## Results for crystals that contain zirconium: shear modulus, mean nearest-neighbour distance, minimum optical phonon frequency and elastic constant C11

This table covers 10 crystals that contain zirconium. The shear modulus, mean nearest-neighbour distance, minimum optical phonon frequency and elastic constant C11 shown for each were computed with PET-OMat-S, and the runs were done in UPET 0.3.1.

```
crystal     structure  shear modulus (GPa)  mean nearest-neighbour distance (Å)  min. optical phonon at Γ (cm⁻¹)  C11 (GPa)
ZrHfN2       I4_1/amd                133.1                                 2.25                           118.00     501.19
ZrWB4           P-6m2                192.0                                 1.98                            91.82     485.84
ZrNb2CN2         P3m1                133.8                                 2.24                           111.20     433.87
Zr2Hf3N5       I4/mmm                132.3                                 2.25                            86.34     414.38
ZrHfMoN3        P-3m1                 92.4                                 2.22                            72.93     361.25
ZrCr2N3        I4/mmm                 95.3                                 2.05                           -68.43     319.47
Zr2CrB2        P4/mbm                112.7                                 2.24                           110.73     278.07
ZrInFeCo        F-43m                 83.9                                 2.71                           190.00     246.75
Zr2CuAgSi4      P-4m2                 73.7                                 2.64                           104.12     209.48
ZrHfAlPd        F-43m                  3.2                                 2.89                            96.45     111.95
```

The shear modulus and the elastic constant C11 tend to move in the same direction here, so crystals with a higher shear modulus generally have a higher elastic constant C11. The trend does not hold for Zr2CrB2 and ZrHfMoN3. With 112.7 GPa against 92.4 GPa, Zr2CrB2 has the higher shear modulus, and still its elastic constant C11, at 278.07 GPa, is lower than that of ZrHfMoN3, at 361.25 GPa. The elastic constant C11 spans from 111.95 GPa for ZrHfAlPd to 501.19 GPa for ZrHfN2.

If you see a negative phonon frequency in this table, read it as an imaginary frequency. It means the structure would not stay in this form.